Calculated density, maximum atomic spin moment and mean nearest-neighbour distance of crystals that contain lead

Below we give the density, maximum atomic spin moment and mean nearest-neighbour distance for 6 crystals that contain lead, as calculated with r2SCAN in GPAW 26.7.0. The mean atomic mass column reflects the composition only and is not a result of the calculations.

```
crystal                    density (g/cm³)  max. spin moment of an atom (μB)  mean nearest-neighbour distance (Å)  mean atomic mass (u)
Sr2RuPbO6 (I4/m)                     7.014                              1.74                               2.1166                    58
ZrRuPb2O6 (P4/mmm)                   8.726                              1.57                               2.1643                    70
Fe2CoPb (F-43m)                     11.007                              2.96                               2.6453                    94
FeSnPb (Ima2)                        9.881                              2.84                               2.8295                   127
CrPbO3 (cubic perovskite)            8.923                              2.11                               2.0857                    61
MnCo2Pb (Heusler)                   11.235                              3.46                               2.6324                    95
```

A higher density mostly goes with a larger maximum atomic spin moment in this set. ZrRuPb2O6 and Sr2RuPbO6 illustrate a departure: the density is 8.726 g/cm³ for ZrRuPb2O6 and 7.014 g/cm³ for Sr2RuPbO6, but the maximum atomic spin moment of ZrRuPb2O6 (1.57 μB) is smaller than that of Sr2RuPbO6 (1.74 μB). Of all entries, MnCo2Pb shows the largest maximum atomic spin moment, at 3.46 μB, while ZrRuPb2O6 shows the smallest maximum atomic spin moment, at 1.57 μB. The 3 crystals that contain oxygen have a mean maximum atomic spin moment of 1.81 μB, and the remaining ones a mean maximum atomic spin moment of 3.09 μB.